**Calculated maximum shift of a host atom and outward shift of the neighbours of zinc vacancies**

The 11 zinc vacancies in the table below were calculated with r2SCAN in VASP 6.6.1, and for each we give the maximum shift of a host atom and outward shift of the neighbours.

```
crystal     crystal structure                                               defect  max. shift of a host atom (Å)  mean outward shift of neighbours (Å)
BaZnAsF                P4/nmm                         Zn vacancy, cell of 31 atoms                            0.1                                 -0.01
Mg2Zn2CdO5                 Cm           Zn vacancy (site 1 of 2), cell of 29 atoms                            0.3                                  0.26
Zn5CdSe3S3               P3m1           Zn vacancy (site 3 of 5), cell of 35 atoms                            0.1                                  0.06
Zn2TeS                    R3m  Zn vacancy (next to 3 S and 1 Te), cell of 27 atoms                            0.2                                  0.05
ZnAg3                P6_3/mmc                         Zn vacancy, cell of 23 atoms                            0.0                                 -0.01
Zn2SeS                    R3m           Zn vacancy (next to 4 S), cell of 31 atoms                            0.1                                  0.02
Zn3SeS2                  P3m1           Zn vacancy (next to 4 S), cell of 23 atoms                            0.1                                 -0.02
MgZn2O3                    R3           Zn vacancy (site 2 of 2), cell of 23 atoms                            0.3                                  0.23
ZnGeN2                   R-3m                         Zn vacancy, cell of 27 atoms                            0.1                                  0.08
CdZnS2                   P3m1                         Zn vacancy, cell of 35 atoms                            0.2                                  0.06
MgZnSe2                  P3m1           Zn vacancy (site 2 of 3), cell of 35 atoms                            0.1                                  0.00
```

Looking at the outward shift of the neighbours, the largest value belongs to the Zn vacancy in Mg2Zn2CdO5 (0.26 Å) and the smallest to the Zn vacancy in Zn3SeS2 (-0.02 Å). As a rule, though not a strict one, the maximum shift of a host atom increases along with the outward shift of the neighbours.

The Zn vacancy in ZnGeN2 and the Zn vacancy in Zn2TeS run against this pattern. The Zn vacancy in ZnGeN2 has the larger outward shift of the neighbours (0.08 Å vs. 0.05 Å), and still its maximum shift of a host atom, 0.1 Å, is smaller than the 0.2 Å found for the Zn vacancy in Zn2TeS. Of the crystals listed, 3 contain magnesium. Their outward shift of the neighbours averages 0.16 Å, against 0.03 Å for the remaining ones.